### Computed distance to the site's neighbours and change in volume per atom of point defects in crystals that contain selenium

Calculated with PET-OMAD-S in UPET 0.3.1, the distance to the site's neighbours and change in volume per atom of 10 point defects in crystals that contain selenium are collected in the table below.

| crystal | crystal structure | defect | mean distance to neighbours (Å) | change in volume (%) |
|---|---|---|---|---|
| MgZn4Te2Se3 | Cm | 6.67% As | 2.3821 | 0.016 |
| ZnCdSe2 | R3m | Cu-doped, cell of 28 atoms | 2.4141 | −0.998 |
| Cd3TeSe2 | P3m1 | 25% P | 2.5505 | −2.400 |
| Cd4Te2SeS | Pmm2 | 6.25% Ag | 2.6625 | −0.663 |
| PdSbSe | P2_13 | Br-doped, cell of 24 atoms | 2.7381 | 1.142 |
| TlBiSeS | R3m | Pt-doped, cell of 28 atoms | 2.7395 | −2.257 |
| PdSe2 | Pa-3 | I-doped, cell of 24 atoms | 2.7847 | 1.814 |
| PbSe | I4/mmm | 6.25% Au, +1% biaxial strain in the (001) plane | 2.9591 | −1.212 |
| Pb4TeSe3 | Cmmm | S-doped, cell of 32 atoms | 2.9937 | −1.704 |
| Pb8Te7Se | C2/m | 12.5% Sb | 3.0948 | −1.420 |

With 1.814 %, I-doped PdSe2 has the largest change in volume per atom listed, while Cd3TeSe2 with 25% P has the smallest at −2.400 %. There is no clear link between change in volume per atom and distance to the site's neighbours among these crystals.